# Density and volume per atom of crystals of two elements

This table covers 10 crystals of two elements. Listed are density and volume per atom, calculated at the PBE+TS level with VASP 6.6.1. The mean atomic mass is not a calculated result. It follows from the formula.

\begin{tabular}{lrrr}
\hline
crystal & density (g/cm³) & volume per atom (Å³) & mean atomic mass (u) \\
\hline
HgTe (zinc blende) & 7.8 & 35.2 & 164.09 \\
HgS (zinc blende) & 7.4 & 26.1 & 116.33 \\
TaSe2 (CdI2 type) & 8.8 & 21.2 & 112.96 \\
YSb (rock salt) & 6.0 & 29.1 & 105.33 \\
InAs (zinc blende) & 5.5 & 28.6 & 94.87 \\
HfS2 (CdI2 type) & 6.2 & 21.7 & 80.87 \\
GaP (wurtzite) & 4.1 & 20.6 & 50.35 \\
CaCl2 (rutile) & 2.2 & 27.6 & 36.99 \\
TiSi2 (Fddd) & 4.3 & 13.5 & 34.68 \\
TiC (WC type) & 4.8 & 10.3 & 29.94 \\
\hline
\end{tabular}

The table shows a tendency for mean atomic mass to be higher where density is higher. TiC and GaP run against this tendency. TiC has the higher density, 4.8 g/cm³ against 4.1 g/cm³, yet its mean atomic mass is lower: 29.94 u against 50.35 u. GaP has the heavier atoms, yet it is less dense than TiC. The reason is the volume per atom: 20.6 Å³ for GaP against 10.3 Å³ for TiC. At the top of the density range is TaSe2 with 8.8 g/cm³. At the bottom is CaCl2 with 2.2 g/cm³.